### The band gap and Young's modulus of some crystals of space group P4/mmm that contain bromine

Below are 7 crystals of space group P4/mmm that contain bromine. Their band gap and Young's modulus come from calculations with PBEsol in VASP. PBEsol usually gives band gaps that are smaller than measured values.

```
crystal    band gap (eV)  Young's modulus (GPa)
K2IBr               4.01                   17.7
RbNaBr2             3.66                   21.3
Ag2BrCl             0.40                   26.7
Na2BrF              4.49                   39.6
CsScBr2Cl           0.00                   47.5
Li2BrCl             5.55                   51.8
SrCaPBr             0.00                   68.5
```

Looking at the band gap and the Young's modulus together, we find no clear relation between them.